**Computed surface energy, band gap and ionisation energy of films that contain aluminium**

All values in the table come from PBEsol calculations in Quantum ESPRESSO 7.5, and they cover the surface energy, band gap and ionisation energy of 16 films that contain aluminium.

| crystal | crystal structure | film | surface energy (J/m²) | band gap (eV) | ionisation energy (eV) |
|---|---|---|---|---|---|
| CaLiAlF6(11-20) | P312 | 10.0 Å | 0.7 | 6.343 | 8.5 |
| NbAlO4(100) | C2/m | 5.8 Å | 0.7 | 3.692 | 7.6 |
| Al2O3(11-20) | R-3c | 7.2 Å | 2.1 | 3.234 | 7.0 |
| Al2GaP3(100) | Imm2 | 3.9 Å | 0.8 | 2.068 | 5.9 |
| GaAlN2(11-20) | P3m1 | 9.4 Å | 2.1 | 2.323 | 5.9 |
| AlP(10-10) | wurtzite | 6.7 Å | 0.9 | 1.727 | 5.8 |
| Al2GaN3(010) | Imm2 | 9.4 Å | 2.4 | 2.222 | 5.7 |
| AlGaInP3(010) | Cm | 3.9 Å | 0.7 | 1.903 | 5.7 |
| CaAl2O4(010) | P2_1/m | 5.7 Å | 1.1 | 3.821 | 5.5 |
| AlN(11-20) | wurtzite | 4.7 Å | 2.5 | 2.079 | 5.4 |
| AlInAsP(11-20) | R3m | 10.2 Å | 0.7 | 0.855 | 5.2 |
| AlGaAsP(010) | Pmc2_1 | 6.8 Å | 0.6 | 1.141 | 5.2 |
| Al2Ga3Sb4As(010) | Cm | 4.3 Å | 0.5 | 1.231 | 5.0 |
| AlBPN(010) | Cm | 6.1 Å | 0.8 | 1.213 | 5.0 |
| AlIn5As6(010) | Cm | 19.2 Å | 0.6 | 0.518 | 4.9 |
| Sc2AlGaN4(11-20) | P3m1 | 6.6 Å | 1.6 | 2.242 | 4.6 |

CaLiAlF6(11-20) has the highest ionisation energy in the table, at 8.5 eV, and Sc2AlGaN4(11-20) the lowest, at 4.6 eV. Where the ionisation energy is higher, the band gap tends to be larger too. Compare AlP(10-10) with Sc2AlGaN4(11-20). The ionisation energy of AlP(10-10) is higher (5.8 eV against 4.6 eV), and still its band gap of 1.727 eV is smaller than that of Sc2AlGaN4(11-20), which is 2.242 eV. On average, the ionisation energy is 6.7 eV for the 3 crystals that contain oxygen and 5.6 eV for the others.